We calculated the volume per atom and formation energy of 13 crystals that contain zirconium with PBE, using SIESTA, and collected the results in the table below.

| crystal | structure | volume per atom (Å³) | formation energy (eV/atom) |
|---|---|---|---|
| ZrHgSbN | P3m1 | 26.46 | 0.013 |
| Zr4C3N | Pm-3m | 12.86 | -1.255 |
| ZrVMn | Imma | 15.46 | -0.183 |
| Zr2Ge3Pb4C3 | P3m1 | 23.64 | 0.591 |
| ZrPt7Si5Ge3 | Pm | 16.49 | -0.536 |
| ZrTaPb2O6 | P4/mmm | 14.15 | -2.380 |
| ZrWC | P3m1 | 14.51 | -0.396 |
| Zr5HfN6 | P-6m2 | 12.14 | -1.914 |
| CaZrGa2Pb2 | Amm2 | 25.69 | -0.243 |
| ZrAl2Ru3 | P-3m1 | 15.01 | -0.690 |
| Zr3HfS8 | I-42m | 20.99 | -1.447 |
| ZrNbSi2O8 | I-4m2 | 11.03 | -2.775 |
| Ca2ZrSnO6 | Fm-3m | 13.93 | -2.633 |

The volume per atom mostly goes up with the formation energy. ZrWC and Zr3HfS8 run the other way. The formation energy of ZrWC, at -0.396 eV/atom, is higher than the -1.447 eV/atom of Zr3HfS8, yet the volume per atom of ZrWC is smaller, at 14.51 Å³ against 20.99 Å³. Crystals that contain oxygen (3 of them) average 13.04 Å³ in volume per atom, against 18.32 Å³ for the remainder. The volume per atom is largest for ZrHgSbN (26.46 Å³) and smallest for ZrNbSi2O8 (11.03 Å³).

Densities from PBE usually come out slightly low, because its volumes are slightly larger than measured ones.